Minimum direct gap and formation energy across crystals that contain lead

Here we have 12 crystals that contain lead, and the table gives their minimum direct gap and formation energy as we calculate them with PBEsol in the unnamed plane-wave code.

```
crystal     structure  minimum direct gap (eV)  formation energy (eV/atom)
CdPb3Te4         R-3m                     0.66                      −0.343
ZnGePbSe4         I-4                     1.06                      −0.310
HgPb5S6         P-6m2                     1.29                      −0.377
Tl2Pb3O5F2     I4/mmm                     1.41                      −1.056
Zr2ZnPbS6        Pmm2                     1.66                      −1.026
BaTi2PbO6        Pmm2                     2.16                      −2.803
ZrTiPb2O6        I4mm                     2.59                      −2.448
ZrTiPb2O6         R3m                     2.73                      −2.448
CdWPb2O6         Imm2                     2.93                      −1.583
SrHf2PbO6        P4mm                     3.35                      −2.966
Ba2Zr3PbO9     P4/mmm                     3.36                      −3.081
SnPbB2O6          R-3                     3.87                      −2.021
```

The formation energy runs from −3.081 eV/atom for Ba2Zr3PbO9 up to −0.310 eV/atom for ZnGePbSe4. If we compare any two crystals, the one with the higher formation energy most often has the smaller minimum direct gap. Not every pair follows it. CdWPb2O6 has a formation energy of −1.583 eV/atom and BaTi2PbO6 one of −2.803 eV/atom, but the minimum direct gap of CdWPb2O6 is 2.93 eV, which is larger than the 2.16 eV of BaTi2PbO6. Group the 8 crystals that contain oxygen together, and their mean formation energy comes to −2.301 eV/atom. The rest come to −0.514 eV/atom. A calculation like this does not settle whether all these crystals can be made. Some of them exist only on paper.